This table covers 10 crystals that contain aluminium. For each it gives elastic constant C33, Debye temperature and Young's modulus, as calculated with PBEsol using the unnamed code. Some of these crystals exist only on paper. Calculations of this kind do not show which ones can be made.

<table>
<tr><th>crystal</th><th>structure</th><th>C33 (GPa)</th><th>elastic Debye temperature (K)</th><th>Young's modulus (GPa)</th></tr>
<tr><td>AlGaBi2</td><td>P3m1</td><td>88</td><td>187.33</td><td>55.16</td></tr>
<tr><td>Al3GaIn2Sb6</td><td>P3m1</td><td>101</td><td>236.53</td><td>63.85</td></tr>
<tr><td>Al2CuRh</td><td>P3m1</td><td>266</td><td>386.62</td><td>136.01</td></tr>
<tr><td>Ta2Al3Rh</td><td>P6_3/mmc</td><td>336</td><td>443.18</td><td>275.73</td></tr>
<tr><td>Al3Co2Ag</td><td>P4/mmm</td><td>160</td><td>454.66</td><td>176.70</td></tr>
<tr><td>TiAl2Rh</td><td>P4/mmm</td><td>216</td><td>467.86</td><td>179.97</td></tr>
<tr><td>Sc2Al4FeGe2</td><td>I4/mmm</td><td>201</td><td>470.16</td><td>146.48</td></tr>
<tr><td>NbAlWC</td><td>P-6m2</td><td>340</td><td>509.20</td><td>323.17</td></tr>
<tr><td>TiAl2Ru3</td><td>P-3m1</td><td>390</td><td>512.90</td><td>289.15</td></tr>
<tr><td>TiAlWC</td><td>P-3m1</td><td>320</td><td>528.21</td><td>296.85</td></tr>
</table>

Most pairs of crystals follow one pattern. The one with the higher Young's modulus also has the higher Debye temperature. Compare Ta2Al3Rh and Sc2Al4FeGe2. The Young's modulus is higher for Ta2Al3Rh (275.73 GPa) than for Sc2Al4FeGe2 (146.48 GPa). The Debye temperature is lower for Ta2Al3Rh (443.18 K) than for Sc2Al4FeGe2 (470.16 K). The Debye temperature ranges from 187.33 K for AlGaBi2 to 528.21 K for TiAlWC. Crystals that contain titanium, 3 of them, have a mean Debye temperature of 502.99 K. The remaining ones have a mean of 383.95 K.